# Results for crystals of space group Pa-3: volume per atom and density

Below are 14 crystals of space group Pa-3 with their volume per atom and density. The values come from calculations with PBEsol, run in Quantum ESPRESSO 7.5. Unlike the other values, the mean atomic mass follows directly from the formula.

```
crystal,mean atomic mass (u),volume per atom (Å³),density (g/cm³)
PtSb2,146,22.4,10.82
ReTe2,147,22.9,10.69
CoTe2,105,20.1,8.63
RuO2,44,9.3,7.90
PdSe2,88,19.4,7.53
SnO2,50,11.1,7.49
ZnSb2,103,23.9,7.14
CuSe2,74,18.3,6.68
PdF2,48,12.2,6.53
SiSb2,91,24.3,6.19
PdS2,57,16.7,5.64
SiSe2,62,19.1,5.40
CuS2,43,15.4,4.58
SiS2,31,15.3,3.32
```

The volume per atom and the mean atomic mass tend to go together. A larger volume per atom usually comes with a higher mean atomic mass. One exception is SiSb2 against PtSb2. SiSb2 has the larger volume per atom (24.3 Å³ against 22.4 Å³), but its mean atomic mass is lower: 91 u against 146 u. CuS2 against SnO2 is a further exception. For CuS2 the volume per atom is 15.4 Å³, for SnO2 it is 11.1 Å³, so CuS2 has the larger volume per atom. The mean atomic mass of CuS2 is 43 u, which is lower than 50 u. At 24.3 Å³, the volume per atom of SiSb2 is the largest here. The volume per atom of RuO2, 9.3 Å³, is the smallest.